Lattice parameter a and band gap for a set of crystals of space group I-42m that contain sulfur

Using VASP at the PBEsol level, we obtained the lattice parameter a and band gap of 10 crystals of space group I-42m that contain sulfur, as listed below.

| crystal | a (Å) | band gap (eV) |
|---|---|---|
| CoCu2SiS4 | 5.1127 | 0.00 |
| CoCu2SnS4 | 5.3422 | 0.00 |
| KAg2PS4 | 6.5038 | 1.19 |
| AlAuHg2S4 | 5.6910 | 0.00 |
| Pt4Te3S | 5.3633 | 0.00 |
| CoCu2GeS4 | 5.1933 | 0.00 |
| Zn2SeS | 5.5001 | 1.59 |
| Li4TiS4 | 5.8298 | 2.36 |
| NaAlHg2S4 | 6.0772 | 0.95 |
| ZrZnCu2S4 | 5.4329 | 1.06 |

KAg2PS4 shows the largest lattice parameter a in the set, 6.5038 Å, and CoCu2SiS4 the smallest, 5.1127 Å. Crystals with a larger band gap tend to have a larger lattice parameter a as well. Exceptions do occur. Zn2SeS has a larger band gap than NaAlHg2S4 (1.59 eV against 0.95 eV), yet its lattice parameter a is smaller (5.5001 Å against 6.0772 Å). Separating the 4 crystals that contain copper from the rest gives mean lattice parameters a of 5.2703 Å and 5.8275 Å, respectively. Calculations of this kind do not show whether all of these crystals can be made, and some of them exist only on paper.